## Effective hole mass and minimum direct gap of crystals of four elements

This table covers effective hole mass and minimum direct gap for 8 crystals of four elements. The numbers come from calculations. They were run in GPAW with WC. These calculations used fixed structures. They had been relaxed earlier with PBEsol. The mean atomic mass is not a calculated result. It follows from the formula.

| crystal | structure | hole mass (mₑ) | minimum direct gap (eV) | mean atomic mass (u) |
|---|---|---|---|---|
| AlIn2As2P | P3m1 | 0.10 | 0.441 | 72.91 |
| CaZrAl2O6 | R32 | 0.97 | 3.711 | 28.13 |
| AlGaIn2O6 | P-6m2 | 1.77 | 2.132 | 42.23 |
| MgPbTeSe | P3m1 | 0.45 | 1.342 | 109.52 |
| Al2B2PN3 | Pm | 0.39 | 1.557 | 18.57 |
| Zn6Te3Se2S | Pm | 0.21 | 0.918 | 80.42 |
| SrTi2PbO6 | I4mm | 0.94 | 2.065 | 48.65 |
| Na2Zn2SeC | P4mm | 0.76 | 0.673 | 44.62 |

The minimum direct gap and the effective hole mass tend to rise together. A larger minimum direct gap usually comes with a larger effective hole mass. Some crystals may not follow. Not every pair fits. Al2B2PN3 has the larger minimum direct gap, 1.557 eV compared with 0.673 eV for Na2Zn2SeC. Its effective hole mass, 0.39 mₑ, is smaller than the 0.76 mₑ of Na2Zn2SeC. Consider the crystals that contain oxygen. There are 3 of them. On average their effective hole mass is 1.23 mₑ, against 0.38 mₑ for the others.